### Table of maximum atomic spin moment and band gap for crystals that contain arsenic

This table gives calculated maximum atomic spin moment and band gap for 7 crystals that contain arsenic. The method is HSE06, and the program is the unnamed code. All calculations start from structures that had been relaxed with PBE.

| crystal | max. spin moment of an atom (μB) | band gap (eV) |
|---|---|---|
| Mn2AsCl (P-6m2) | 4.28 | 1.5 |
| LiMnAsO4 (Pnma) | 4.26 | 3.0 |
| CsMnAs2Te7 (C2) | 3.82 | 0.0 |
| AlFe6AsN2 (I-42m) | 2.59 | 0.0 |
| CsVAs2Te7 (C2) | 1.94 | 0.6 |
| LaMn2Ir2As12 (C2/m) | 1.49 | 0.0 |
| Ba2VAsO6 (P4/mmm) | 0.65 | 0.0 |

The largest maximum atomic spin moment belongs to Mn2AsCl (4.28 μB), the smallest maximum atomic spin moment to Ba2VAsO6 (0.65 μB). In general, the maximum atomic spin moment is larger where the band gap is larger, though not in every case. The tendency does not hold for CsVAs2Te7 and CsMnAs2Te7. The band gap of CsVAs2Te7 is larger (0.6 eV against 0.0 eV), but its maximum atomic spin moment is smaller (1.94 μB against 3.82 μB). Among the 4 crystals that contain manganese, the mean maximum atomic spin moment is 3.46 μB. The other crystals give a mean of 1.73 μB. Calculations of this kind do not show whether all of these crystals can be made. Some of them exist only on paper.